Using UPET 0.3.1 with PET-OMat-S, I obtained minimum optical phonon frequency, elastic constant C44, elastic constant C12 and elastic constant C33 for 16 crystals of space group P4/mmm. These are listed in the table.

| crystal | min. optical phonon at Γ (cm⁻¹) | C44 (GPa) | C12 (GPa) | C33 (GPa) |
|---|---|---|---|---|
| K2LiFeH6 | 114 | 29.7 | 9 | 49.39 |
| ReW2O9 | 49 | 71.4 | 28 | 597.48 |
| CoCuSn4 | 46 | 19.4 | 60 | 101.32 |
| Mn6FePtN2 | 80 | 53.4 | 69 | 227.06 |
| Al4Ni2AgIr | 78 | 86.0 | 74 | 167.42 |
| Ba2InAsO6 | -354 | 60.6 | 79 | 175.24 |
| Hf2AlCu | 85 | 69.3 | 97 | 152.58 |
| MgTiPt2 | 75 | 80.9 | 98 | 188.37 |
| K2IrMoO6 | 54 | 82.3 | 109 | 366.80 |
| GaFe6Pt | 106 | 94.3 | 113 | 153.05 |
| TiRuPb2O6 | -102 | 68.1 | 135 | 270.92 |
| Ta2Al5Rh | 68 | 68.1 | 139 | 199.10 |
| Al3Cu2Ir | 97 | 93.0 | 149 | 195.82 |
| MnFe2Pt9 | 58 | 103.0 | 164 | 267.57 |
| ZrTiN2 | 216 | 109.5 | 203 | 503.64 |
| TaWCN | -151 | 89.1 | 326 | 662.64 |

In most cases I see a higher elastic constant C44 go along with a higher elastic constant C12. This does not hold for TiRuPb2O6 and Al4Ni2AgIr. Although TiRuPb2O6 has the higher elastic constant C12 (135 GPa against 74 GPa), its elastic constant C44 of 68.1 GPa is lower than that of Al4Ni2AgIr, 86.0 GPa.

A negative entry in the table of phonon frequencies marks an imaginary frequency. I take it as a sign that the structure is unstable in the form I computed.